### Point defects in crystals that contain gallium, computed maximum gap near the Fermi level and substitution energy

The table holds calculated maximum gap near the Fermi level and substitution energy of 9 point defects in crystals that contain gallium. Method: PBE. Program: unnamed code.

| crystal | crystal structure | defect | max. gap near the Fermi level (eV) | substitution energy (eV) |
|---|---|---|---|---|
| AlGa3O6 | R3 | Sn-doped, cell of 40 atoms | 2.54 | 2.72 |
| Al3GaO6 | Cm | Ge-doped, cell of 40 atoms | 2.45 | 2.62 |
| ScAlGa4N6 | Cm | P-doped, cell of 36 atoms | 1.66 | 3.27 |
| Ga2HgS4 | I-4 | Al-doped, cell of 35 atoms | 1.59 | -0.93 |
| Ga3InSe4 | – | Hg-doped, sheet, cell of 32 atoms | 1.13 | 1.41 |
| GaN | wurtzite | Sb-doped, +0.75% biaxial strain in the (0001) plane, cell of 36 atoms | 1.01 | 4.19 |
| Al2GaP3 | Cm | Ge-doped, cell of 24 atoms | 0.88 | 1.80 |
| Ga3InO6 | Cm | P-doped, cell of 30 atoms | 0.67 | 4.73 |
| AlGaCu2O4 | P-3m1 | Hg-doped, cell of 32 atoms | 0.47 | 1.86 |

The maximum gap near the Fermi level and the substitution energy show no clear relation in this table. The substitution energy is highest for P-doped Ga3InO6 (4.73 eV) and lowest for Al-doped Ga2HgS4 (-0.93 eV). Conditions: neutral defects, with atoms exchanged with the pure elements.